# Crystals of three elements compared by density and volume per atom

For 15 crystals of three elements, the density and volume per atom were calculated with VASP at the PBE level and are given in the table. The mean atomic mass given in the table is obtained from the formula, not from the calculations.

| crystal | structure | density (g/cm³) | mean atomic mass (u) | volume per atom (Å³) |
|---|---|---|---|---|
| Be2CdO3 | P-3m1 | 6 | 29.74 | 8.40 |
| PtSeS4 | P1 | 4 | 67.05 | 24.79 |
| GaIn5As6 | P3m1 | 5 | 91.11 | 28.63 |
| In2SiS | P2_1 | 4 | 72.45 | 28.03 |
| MgAg2F6 | Fm-3m | 5 | 39.34 | 12.29 |
| Sn2Te3Se | R-3m | 7 | 116.53 | 29.26 |
| NiMoSi3 | cubic perovskite | 5 | 47.78 | 16.38 |
| TiNi3C | Pm-3m | 7 | 47.19 | 11.11 |
| CaCdF4 | R-3m | 5 | 38.08 | 13.91 |
| ZnSb2S6 | Fm-3m | 5 | 55.70 | 19.28 |
| Sc2SnSe5 | I4/mmm | 6 | 75.43 | 22.12 |
| Ga8In4N11 | P1 | 6 | 50.92 | 13.67 |
| ZnBe3Se4 | I-43m | 5 | 51.04 | 16.95 |
| Cd3SeS2 | Imm2 | 5 | 80.05 | 27.28 |
| BaCd3Se4 | Cmmm | 5 | 98.81 | 33.43 |

- With 33.43 Å³, BaCd3Se4 has the largest volume per atom in the table, while Be2CdO3 has the smallest, 8.40 Å³.
- A larger volume per atom usually goes together with a higher mean atomic mass in this table.
- CaCdF4 has a larger volume per atom than TiNi3C (13.91 Å³ against 11.11 Å³), but its mean atomic mass is lower (38.08 u against 47.19 u).
- The mean volume per atom is 25.64 Å³ for the 6 crystals that contain selenium and 16.86 Å³ for all other crystals in the table.

The calculated densities are expected to be slightly low, since PBE usually gives volumes slightly larger than measured.